Table of ionisation energy, band gap and electron affinity for films that contain tellurium

We now look at 7 films that contain tellurium. Their ionisation energy, band gap and electron affinity, as given below, come from RPBE calculations carried out in SIESTA. We take the crystal structures as relaxed earlier with PBEsol.

```
crystal          crystal structure    film  ionisation energy (eV)  band gap (eV)  electron affinity (eV)
ReMoTe2S2(110)                Imm2  10.0 Å                   4.453            0.2                   4.254
KAg2SbTe4(100)               I-42m  18.3 Å                   4.312            0.5                   3.827
GeTe(11-20)                    R3m  12.5 Å                   4.337            0.6                   3.711
CdHgTeSe(11-20)                R3m   8.9 Å                   5.210            1.2                   4.043
LiGaTe2(11-20)                 R3m   8.7 Å                   5.082            1.2                   3.868
ZnCdHgTe3(100)                Imm2   9.0 Å                   5.000            1.5                   3.519
Mg5TeS4(11-20)                R-3m   3.8 Å                   4.979            2.1                   2.864
```

Crystals with a larger band gap mostly have a smaller electron affinity, although this is a tendency rather than a strict rule. Not every pair follows this. Although CdHgTeSe(11-20) has a larger band gap than KAg2SbTe4(100) (1.2 eV against 0.5 eV), its electron affinity is larger (4.043 eV against 3.827 eV). The band gap ranges from 0.2 eV for ReMoTe2S2(110) up to 2.1 eV for Mg5TeS4(11-20).